This entry collects Young's modulus, mean nearest-neighbour distance and elastic constant C33 of 11 crystals that contain nitrogen. We calculated everything with r2SCAN, using the unnamed code. The mean atomic mass doesn't depend on the calculations at all. It follows from the formula.

| crystal | structure | Young's modulus (GPa) | mean atomic mass (u) | mean nearest-neighbour distance (Å) | C33 (GPa) |
|---|---|---|---|---|---|
| AlGa3In2N6 | P3m1 | 218.8 | 45.8 | 1.9575 | 355.30 |
| Ga2PN | P3m1 | 161.2 | 46.1 | 2.0668 | 271.61 |
| ZrNb3N4 | P-6m2 | 480.4 | 53.2 | 2.2130 | 642.84 |
| GaIn5N6 | P31m | 166.5 | 60.7 | 2.0702 | 250.41 |
| Zr2HfNbN4 | I-4m2 | 394.9 | 63.7 | 2.2487 | 599.63 |
| ZrHf2NbN4 | I-4m2 | 398.3 | 74.6 | 2.2297 | 611.00 |
| CdWN2 | P6_3/mmc | 232.5 | 81.1 | 2.1977 | 304.43 |
| ZrHf2CN2 | P3m1 | 437.5 | 81.4 | 2.2586 | 460.27 |
| Ta2NbN3 | R32 | 606.4 | 82.8 | 2.2206 | 847.50 |
| TaSeN | P4/nmm | 177.6 | 91.3 | 2.3681 | 228.75 |
| HfMoN | P3m1 | 323.2 | 96.1 | 2.1634 | 446.09 |

In most cases the crystal with the higher elastic constant C33 also has the higher Young's modulus. Ga2PN and TaSeN don't fit this. The elastic constant C33 of Ga2PN is higher (271.61 GPa vs. 228.75 GPa), but its Young's modulus of 161.2 GPa is lower than the 177.6 GPa of TaSeN. Mean Young's modulus: 470.0 GPa for the 4 crystals that contain niobium, 245.3 GPa for all others.